# Calculated net spin moment per atom and band gap across crystals that contain chlorine

Calculations with LDA in GPAW supplied the net spin moment per atom and band gap shown here for 8 crystals that contain chlorine. Structures used here were relaxed beforehand with r2SCAN+rVV10.

```
crystal,structure,net moment per atom (μB),band gap (eV)
Re2Se4Cl5,P1,0.091,0.366
FeCl2,CdI2 type,0.000,0.000
ReTe2Cl12,P-1,0.200,0.360
NiIClO8,R3,0.182,0.963
ReCl6,R-3,0.051,0.000
Re2Cl5O4,P1,0.091,0.372
CrCl3,R-3,0.750,1.369
Re2S4Cl5,P1,0.091,0.408
```

Splitting the table, the 5 crystals that contain rhenium average 0.301 eV in band gap, while the others average 0.777 eV. Crystals with a larger band gap mostly have a larger net spin moment per atom as well, though not without exceptions. For Re2S4Cl5 (band gap 0.408 eV, net spin moment per atom 0.091 μB) and ReTe2Cl12 (band gap 0.360 eV, net spin moment per atom 0.200 μB), the tendency fails: the larger band gap belongs to Re2S4Cl5, yet its net spin moment per atom is smaller.